Let us work through a set of 11 point defects in crystals that contain gallium. Their defect formation energy, outward shift of the neighbours and maximum shift of a host atom were calculated with the unnamed code at the PBEsol level and are listed below.

| crystal | crystal structure | defect | defect formation energy (eV) | mean outward shift of neighbours (Å) | max. shift of a host atom (Å) |
|---|---|---|---|---|---|
| GaInS2 | – | In vacancy, sheet, cell of 35 atoms | 2.69 | −0.5 | 1.75 |
| Al5Ga3AsP7 | R3m | P vacancy (site 3 of 7), cell of 47 atoms | 3.48 | −0.2 | 0.49 |
| AlGa5As3P3 | Cm | P vacancy (site 2 of 3), cell of 35 atoms | 3.29 | −0.2 | 0.78 |
| GaInTeSe | – | Se vacancy, sheet, cell of 35 atoms | 3.16 | −0.2 | 0.26 |
| Ga6InSb5As2 | R3m | As-on-Sb antisite (site 2 of 5), cell of 42 atoms | −0.27 | −0.1 | 0.15 |
| Ga3In4AsP6 | Cm | P-on-In antisite (site 3 of 4), cell of 28 atoms | 2.07 | −0.1 | 0.29 |
| GaN | zinc blende | N vacancy, cell of 31 atoms | 3.89 | 0.0 | 0.04 |
| GaInAsN | R3m | Ga-on-As antisite, cell of 28 atoms | 1.52 | 0.0 | 0.12 |
| YScAlGaN4 | Pm | N vacancy (next to 2 Ga, 1 Sc and 1 Y), cell of 31 atoms | 2.93 | 0.0 | 0.11 |
| GaFe3Co4 | P4/mmm | Fe vacancy (site 3 of 3), cell of 31 atoms | 2.13 | 0.0 | 0.04 |
| GaIn | CsCl type | In-on-Ga antisite, cell of 32 atoms | −0.12 | 0.1 | 0.10 |

Here the two properties run against each other: where the maximum shift of a host atom is larger, the outward shift of the neighbours is usually smaller. Compare the In-on-Ga antisite in GaIn and the N vacancy in GaN. The In-on-Ga antisite in GaIn has the larger maximum shift of a host atom, 0.10 Å against 0.04 Å. But its outward shift of the neighbours, 0.1 Å, is larger than the 0.0 Å of the N vacancy in GaN. The defects are neutral, and their energies are for atoms exchanged with the pure elements.